**Calculated Fermi velocity, mean nearest-neighbour distance and density of crystals that contain tin**

For 13 crystals that contain tin, the Fermi velocity, mean nearest-neighbour distance and density were calculated with PW91, using SIESTA 5.4.2, and are collected in the table below.

| crystal | mean Fermi velocity (×10⁵ m/s) | mean nearest-neighbour distance (Å) | density (g/cm³) |
|---|---|---|---|
| Co2AuSn (P-6m2) | 2.44 | 2.489 | 10.517 |
| Ni2AuSn (P-6m2) | 4.32 | 2.543 | 10.634 |
| CuPd2Sn (P-6m2) | 6.50 | 2.649 | 8.790 |
| SnC (rock salt) | 6.75 | 2.440 | 7.468 |
| NiCuPdSn (F-43m) | 6.95 | 2.684 | 9.685 |
| IrSn (NiAs type) | 7.04 | 2.731 | 12.867 |
| IrSn2 (fluorite) | 7.20 | 2.798 | 10.578 |
| HgSnS2 (P4/mmm) | 7.80 | 2.828 | 7.009 |
| LiMgAuSn (F-43m) | 8.63 | 2.908 | 7.609 |
| LiPd2Sn (Heusler) | 8.68 | 2.763 | 8.651 |
| PtSn (NiAs type) | 9.11 | 2.773 | 12.369 |
| Cu2AuSn (P-6m2) | 9.53 | 2.555 | 10.067 |
| MgCdAuSn (F-43m) | 10.57 | 3.049 | 8.605 |

The Fermi velocity ranges from 2.44 ×10⁵ m/s for Co2AuSn to 10.57 ×10⁵ m/s for MgCdAuSn. On the whole, the mean nearest-neighbour distance and the Fermi velocity rise together: where the mean nearest-neighbour distance is larger, the Fermi velocity is mostly higher too. The trend does not hold for IrSn2 and Cu2AuSn. Although IrSn2 has the larger mean nearest-neighbour distance, 2.798 Å compared with 2.555 Å, its Fermi velocity of 7.20 ×10⁵ m/s is lower than that of Cu2AuSn, 9.53 ×10⁵ m/s. The mean nearest-neighbour distance of Ni2AuSn (2.543 Å) is close to that of Cu2AuSn (2.555 Å). Their Fermi velocity, however, differs clearly, at 4.32 ×10⁵ m/s against 9.53 ×10⁵ m/s.